### Maximum atomic spin moment and defect formation energy of cadmium vacancies in crystals that contain oxygen, as calculated

What you see in the table are the maximum atomic spin moment and defect formation energy of 8 cadmium vacancies in crystals that contain oxygen, calculated with PBEsol using Quantum ESPRESSO.

```
crystal    crystal structure                                      defect  max. spin moment of an atom (μB)  defect formation energy (eV)
CdO                rock salt                Cd vacancy, cell of 31 atoms                             0.150                         3.786
Mg2ZnCdO4               R-3m                Cd vacancy, cell of 31 atoms                             0.159                         4.022
In2CdO4                 Imma                Cd vacancy, cell of 27 atoms                             0.221                         5.018
MgZnCdO3                P3m1                Cd vacancy, cell of 23 atoms                             0.245                         3.631
MgZnCd2O4                 Pm  Cd vacancy (site 2 of 2), cell of 31 atoms                             0.246                         4.806
ZnCdO2                   R3m                Cd vacancy, cell of 27 atoms                             0.258                         4.622
Mg3CdO4                   Pm                Cd vacancy, cell of 31 atoms                             0.337                         5.081
Ga2CdO4               spinel                Cd vacancy, cell of 27 atoms                             0.405                         5.478
```

Of all the crystals here, the Cd vacancy in Ga2CdO4 has the largest maximum atomic spin moment, at 0.405 μB, and the Cd vacancy in CdO has the smallest, at 0.150 μB. If you sort by maximum atomic spin moment, the defect formation energy tends to climb along with it. It is a tendency, not a strict rule.

One pair that breaks the pattern is the Cd vacancy in MgZnCdO3 and the Cd vacancy in Mg2ZnCdO4. The maximum atomic spin moment of the Cd vacancy in MgZnCdO3 is 0.245 μB and that of the Cd vacancy in Mg2ZnCdO4 is 0.159 μB, yet the defect formation energy of the Cd vacancy in MgZnCdO3, 3.631 eV, is lower than the 4.022 eV of the Cd vacancy in Mg2ZnCdO4. There is a further exception when you compare the Cd vacancy in ZnCdO2 with the Cd vacancy in In2CdO4. The maximum atomic spin moment of the Cd vacancy in ZnCdO2 is larger (0.258 μB versus 0.221 μB). Its defect formation energy is nevertheless lower, 4.622 eV against 5.018 eV for the Cd vacancy in In2CdO4. The defects are neutral, and their energies are for atoms exchanged with the pure elements.